### Calculated maximum shift of a host atom, density of states near the Fermi level and defect formation energy of carbon interstitials

In this table you will find 10 carbon interstitials. I computed their maximum shift of a host atom, density of states near the Fermi level and defect formation energy with r2SCAN, running VASP 6.6.1.

\begin{tabular}{lrrrrr}
\hline
crystal & crystal structure & defect & max. shift of a host atom (Å) & DOS within 0.4 eV of the Fermi level (states/eV per atom) & defect formation energy (eV) \\
\hline
TaNbIn2N4 & P-6m2 & C interstitial, cell of 33 atoms & 0.703 & 0.08 & 4.00 \\
ZrTiH4 & C2/m & C interstitial, cell of 25 atoms & 0.162 & 0.35 & 1.64 \\
Hf2InC & P6\_3/mmc & C interstitial, cell of 33 atoms & 0.207 & 0.35 & 2.65 \\
BaPtSi3 & I4mm & C interstitial, cell of 26 atoms & 0.458 & 0.31 & 1.26 \\
Nb6C5N & P-31m & C interstitial, cell of 37 atoms & 0.351 & 0.37 & 3.76 \\
Ti2C & Fd-3m & C interstitial, cell of 25 atoms & 0.065 & 0.49 & 0.12 \\
ZrN & NiAs type & C interstitial, cell of 37 atoms & 0.750 & 0.26 & 4.43 \\
Si3Ge2C & Imm2 & C interstitial, cell of 31 atoms & 0.682 & 0.09 & 1.70 \\
TiVC2 & R-3m & C interstitial, cell of 29 atoms & 0.484 & 0.34 & 3.32 \\
TiAl6W & C2/m & C interstitial, cell of 25 atoms & 0.160 & 0.27 & 1.37 \\
\hline
\end{tabular}

If we sort the table by density of states near the Fermi level, the C interstitial in TaNbIn2N4 comes at one end with 0.08 states/eV per atom and the C interstitial in Ti2C at the other with 0.49 states/eV per atom. If I compare two crystals from the table, the one with the larger maximum shift of a host atom more often than not has the lower density of states near the Fermi level. Not every pair fits. For the C interstitial in Nb6C5N and the C interstitial in TiAl6W the maximum shift of a host atom is 0.351 Å and 0.160 Å, the density of states near the Fermi level 0.37 states/eV per atom and 0.27 states/eV per atom, so the C interstitial in Nb6C5N has the higher density of states near the Fermi level in spite of its larger maximum shift of a host atom. The 4 crystals that contain titanium have a mean density of states near the Fermi level of 0.36 states/eV per atom, the others one of 0.24 states/eV per atom. I treat all defects as neutral, with energies referred to atoms exchanged with the pure elements.